Computed lattice parameters a for crystals of space group R32 that contain tin

For 8 crystals of space group R32 that contain tin, the table gives the lattice parameters a as calculated with r2SCAN in the unnamed code. Unlike the other columns, the mean atomic mass follows directly from the formula.

```
crystal    a (Å)  mean atomic mass (u)
MgAl2SnO6   5.09                  29.3
SrSc2SnO6   5.63                  39.2
BaSc2SnO6   5.68                  44.2
CdSnO3      5.57                  55.8
Cu5Sn       4.59                  72.7
Ag5Sn       5.12                 109.7
In5Sn       5.87                 115.5
Au5Sn       5.13                 183.9
```

Among these crystals, In5Sn has the largest lattice parameter a, at 5.87 Å, and Cu5Sn the smallest lattice parameter a, at 4.59 Å. For these crystals, lattice parameter a and mean atomic mass are not clearly related. The lattice parameter a grows at each step along Cu5Sn 4.59 Å, Ag5Sn 5.12 Å, Au5Sn 5.13 Å, in which one element moves down its group. The lattice parameter a of Ag5Sn (5.12 Å) is close to that of Au5Sn (5.13 Å), whereas their mean atomic mass differs clearly, at 109.7 u and 183.9 u. Calculations of this kind do not establish that each of these crystals can be prepared, and some are purely hypothetical.